Listed below are the lattice parameter a and density of 10 crystals of space group P-3m1 that contain palladium, as calculated with rSCAN using VASP. The mean atomic mass is given for reference and is derived from the chemical formula alone.

```
crystal,a (Å),mean atomic mass (u),density (g/cm³)
Cs2PdC2,5.69,79.25,4.5
Rb2PdC2,5.39,60.28,3.8
K2PdC2,5.12,41.73,2.9
Na2PdC2,4.43,35.28,3.3
Al3Pd2,4.21,58.76,6.1
CuAu2Pd3Sn6,4.14,124.08,10.0
PdPtTe4,4.06,135.32,8.8
ZrPdTe4,4.02,118.01,6.7
HfPdTe4,4.01,132.55,7.4
TiPdTe4,3.95,110.78,6.7
```

The largest lattice parameter a in the table is found for Cs2PdC2, at 5.69 Å, and the smallest for TiPdTe4, at 3.95 Å. The lattice parameters a and densities in the table are broadly anticorrelated: crystals with a larger lattice parameter a mostly show a lower density. This trend is not followed by CuAu2Pd3Sn6 and TiPdTe4. For CuAu2Pd3Sn6, the lattice parameter a is 4.14 Å and the density is 10.0 g/cm³, while for TiPdTe4 they are 3.95 Å and 6.7 g/cm³. Thus the lattice parameter a of CuAu2Pd3Sn6 is larger, but its density is higher. An additional case in which the trend is not obeyed is given by Cs2PdC2 and K2PdC2. Of the two, the larger lattice parameter a is found for Cs2PdC2, at 5.69 Å versus 5.12 Å, while the density of Cs2PdC2 is higher, at 4.5 g/cm³ versus 2.9 g/cm³. No steady trend in the lattice parameter a is found in the series TiPdTe4 3.95 Å, ZrPdTe4 4.02 Å, HfPdTe4 4.01 Å, although a single element is simply replaced by successively heavier members of its group. A mean lattice parameter a of 5.16 Å is obtained for the 4 crystals that contain carbon, compared with 4.06 Å for the rest.